# Crystals of space group Pm that contain silicon: lattice parameter b, volume per atom and density

Using SevenNet-l3i5 in SevenNet, I worked out the lattice parameter b, volume per atom and density for 13 crystals of space group Pm that contain silicon, and these calculated values make up the table below. It should be said that the mean atomic mass is taken from the formula and is not an output of the calculations.

| crystal | b (Å) | volume per atom (Å³) | mean atomic mass (u) | density (g/cm³) |
|---|---|---|---|---|
| Pd5Pt3Si8 | 3.541 | 15.273 | 84 | 9.120 |
| Ni4Si3Ge | 3.377 | 12.509 | 49 | 6.499 |
| CeHf3Si4 | 3.774 | 18.453 | 98 | 8.863 |
| PdPt2IrSi4 | 3.574 | 15.203 | 100 | 10.938 |
| Ni3PtSi2Sn2 | 3.448 | 15.236 | 83 | 9.056 |
| Pd4SiGe3 | 3.550 | 16.314 | 84 | 8.546 |
| Ni3PtSi2Pb2 | 3.639 | 16.625 | 105 | 10.509 |
| NiPdSiGe | 3.456 | 14.366 | 66 | 7.682 |
| Ni3RuSi4 | 3.136 | 12.666 | 49 | 6.383 |
| Ni3PtSi2Ge2 | 3.518 | 13.738 | 72 | 8.651 |
| Si4Ge11Sn | 4.047 | 23.607 | 64 | 4.528 |
| TaNbIr4Mo2Si4 | 3.857 | 14.762 | 112 | 12.626 |
| HfSi4GeN8 | 3.039 | 11.980 | 34 | 4.708 |

Broadly speaking, the lattice parameter b and the volume per atom rise together, though there are some exceptions. TaNbIr4Mo2Si4 goes against this. Its lattice parameter b is larger than that of Pd4SiGe3 (3.857 Å against 3.550 Å), yet its volume per atom is smaller (14.762 Å³ against 16.314 Å³).

These results do not show whether all of the crystals can be made in practice, and some of them have only been proposed on paper.